For each of 18 crystals that contain silver, the table gives the Young's modulus, Debye temperature, mean nearest-neighbour distance and longitudinal speed of sound, computed with PBE using the VASP code.

| crystal | Young's modulus (GPa) | elastic Debye temperature (K) | mean nearest-neighbour distance (Å) | longitudinal speed of sound (km/s) |
|---|---|---|---|---|
| CuAgHgI4 (P222) | 17.84 | 110.38 | 2.70 | 2.084 |
| CsK3Ag2Bi2 (Pm) | 15.86 | 111.55 | 3.28 | 2.181 |
| Cs2AlAgBr6 (Fm-3m) | 15.89 | 119.22 | 2.85 | 2.592 |
| K4AgAuBi2 (C2/m) | 19.00 | 121.61 | 3.22 | 2.245 |
| Cs2AgSbBr6 (Fm-3m) | 20.45 | 132.32 | 3.07 | 2.669 |
| Cu3AgBr4 (P-43m) | 25.84 | 155.20 | 2.52 | 3.181 |
| AgAu (R-3m) | 70.65 | 172.14 | 2.92 | 3.232 |
| Na2AgSb (Cmcm) | 35.87 | 202.21 | 2.96 | 3.197 |
| Li2Ag (R3m) | 26.41 | 205.31 | 2.79 | 3.386 |
| K2AlAgCl6 (Fm-3m) | 25.01 | 208.36 | 2.63 | 3.889 |
| Na2AgAs (Cmcm) | 39.72 | 227.38 | 2.80 | 3.503 |
| AgPd (P4/mmm) | 106.51 | 250.84 | 2.84 | 4.057 |
| MgScAg2 (Heusler) | 74.14 | 265.38 | 2.93 | 4.247 |
| AlAgPtIr (P4mm) | 147.56 | 265.41 | 2.68 | 4.098 |
| AgPd3 (Cu3Au type) | 121.56 | 266.64 | 2.82 | 4.281 |
| AgMo3 (Cmmm) | 119.86 | 273.91 | 2.72 | 5.003 |
| Sc2CuAg (Heusler) | 88.17 | 301.51 | 2.91 | 4.743 |
| AgPO3 (Fd-3m) | 220.08 | 567.75 | 1.87 | 7.078 |

Of all the crystals here, AgPO3 has the highest Young's modulus, at 220.08 GPa, and CsK3Ag2Bi2 the lowest Young's modulus, at 15.86 GPa. On the whole, crystals with a higher Young's modulus also have a higher Debye temperature, though the rule is not strict. The comparison of AgAu with K2AlAgCl6 goes against the trend. With 70.65 GPa to 25.01 GPa, AgAu has the higher Young's modulus, but with 172.14 K to 208.36 K, its Debye temperature is the lower of the two. AlAgPtIr and Sc2CuAg break the pattern too: AlAgPtIr has the higher Young's modulus (147.56 GPa against 88.17 GPa), yet its Debye temperature, at 265.41 K, is lower than that of Sc2CuAg (301.51 K). A mean Young's modulus of 17.40 GPa for the 3 crystals that contain caesium compares with 75.88 GPa for all the others.